**Change in volume per atom, distance to the site's neighbours and maximum gap near the Fermi level for a set of lithium-doped crystals**

Using the unnamed code with r2SCAN+rVV10, we calculated the change in volume per atom, distance to the site's neighbours and maximum gap near the Fermi level of 9 lithium-doped crystals. The results are tabulated here.

```
crystal  crystal structure                      defect  change in volume (%)  mean distance to neighbours (Å)  max. gap near the Fermi level (eV)
AlN            zinc blende  Li-doped, cell of 54 atoms                 0.626                            2.049                                 3.1
Bi2SeO2             I4/mmm  Li-doped, cell of 25 atoms                −0.363                            2.064                                 1.2
GaSb           zinc blende  Li-doped, cell of 32 atoms                −0.446                            2.597                                 0.6
Mg3ZnO4              Pm-3m  Li-doped, cell of 64 atoms                −0.671                            2.143                                 3.5
ZnAg2I4             Pmn2_1  Li-doped, cell of 28 atoms                −0.857                            2.719                                 2.6
S                   P3_221  Li-doped, cell of 27 atoms                −0.936                            2.515                                 1.0
SnS2                 Fd-3m  Li-doped, cell of 24 atoms                −1.354                            2.617                                 1.2
Sb2Te3                R-3m  Li-doped, cell of 35 atoms                −1.874                            3.024                                 0.5
InSe                   R3m  Li-doped, cell of 28 atoms                −2.419                            2.716                                 0.9
```

With 3.024 Å, the distance to the site's neighbours of Li-doped Sb2Te3 is the largest in the set. At the other end, Li-doped AlN has 2.049 Å. Where the distance to the site's neighbours is larger, the change in volume per atom is usually smaller. For Li-doped ZnAg2I4 and Li-doped SnS2, the trend is reversed: 2.719 Å against 2.617 Å in distance to the site's neighbours, but −0.857 % against −1.354 % in change in volume per atom, so the change in volume per atom of Li-doped ZnAg2I4 is larger. Despite similar distances to the site's neighbours, 2.719 Å for Li-doped ZnAg2I4 and 2.716 Å for Li-doped InSe, their changes in volume per atom differ clearly: −0.857 % against −2.419 %.